Calculated minimum optical phonon frequency and transverse speed of sound for crystals that contain platinum

Below are 9 crystals that contain platinum. Their minimum optical phonon frequency and transverse speed of sound come from calculations with PET-OMat-S, run in UPET 0.3.1.

| crystal | min. optical phonon at Γ (cm⁻¹) | transverse speed of sound (km/s) |
|---|---|---|
| Hf4Pt7Ge6 (Im-3m) | -73 | 1.0 |
| GdYPt2Pb2 (R3m) | 41 | 1.1 |
| CdAuPdPt (P2/m) | 65 | 1.6 |
| Pt4SiGe (C2/m) | 49 | 1.9 |
| Fe4Pt (I4/mmm) | 107 | 2.3 |
| MnCoNi3Pt3 (P-4m2) | 86 | 2.4 |
| FeNi4Pd2Pt (P4mm) | 103 | 2.6 |
| Fe5Cu4Pt (P4/mmm) | 53 | 2.7 |
| Co5Pt (P2/m) | 93 | 2.9 |

The minimum optical phonon frequency is highest for Fe4Pt (107 cm⁻¹) and lowest for Hf4Pt7Ge6 (-73 cm⁻¹). Sorting the rows by minimum optical phonon frequency reveals a pattern. Crystals whose minimum optical phonon frequency is higher tend to have a transverse speed of sound that is higher, though not in every case. Fe4Pt and Fe5Cu4Pt go against this tendency. Fe4Pt has the higher minimum optical phonon frequency of the two (107 cm⁻¹ and 53 cm⁻¹), but its transverse speed of sound of 2.3 km/s is lower than that of Fe5Cu4Pt, which is 2.7 km/s. Look for negative numbers among the phonon frequencies. They stand for imaginary frequencies, which mean that this form of the structure is not stable. It is worth remembering that some of these crystals exist only on paper. Calculations of this kind cannot show whether all of them can be made.